Calculated change in volume per atom, substitution energy and distance to the site's neighbours for point defects in crystals that contain nitrogen

Below are the calculated change in volume per atom, substitution energy and distance to the site's neighbours of 10 point defects in crystals that contain nitrogen. The calculations used PET-MAD-S 1.6 as implemented in UPET 0.3.1.

```
crystal    crystal structure                      defect  change in volume (%)  substitution energy (eV)  mean distance to neighbours (Å)
Zr3NbN4                 Cmmm   F-doped, cell of 32 atoms                 0.953                       0.0                             2.46
TiN                rock salt  Bi-doped, cell of 32 atoms                 4.428                       8.9                             2.29
Nb5C2N3                P-6m2   B-doped, cell of 40 atoms                 0.557                       1.0                             2.27
WN                   WC type  Mg-doped, cell of 36 atoms                 0.000                      −2.9                             2.24
Zr2Ti3N5                R-3m  Ta-doped, cell of 40 atoms                −0.682                       1.7                             2.21
Sc3InN4                 C2/m  Ga-doped, cell of 32 atoms                −1.605                      −0.3                             2.20
AlGa2AsN2               P3m1  Sn-doped, cell of 24 atoms                 4.263                       3.7                             2.16
Ti2N                I4_1/amd   C-doped, cell of 30 atoms                 0.592                       2.0                             2.08
Ta3N5                   Cmcm   V-doped, cell of 48 atoms                −0.708                       1.6                             2.08
GaAlN2                Pmn2_1  Sn-doped, cell of 32 atoms                 1.844                       1.7                             2.04
```

Within this set, there is no evident tendency linking distance to the site's neighbours with substitution energy. The largest distance to the site's neighbours in the table belongs to F-doped Zr3NbN4 (2.46 Å), the smallest to Sn-doped GaAlN2 (2.04 Å). Each defect is treated as neutral, and its energy is taken for atoms exchanged with the pure elements.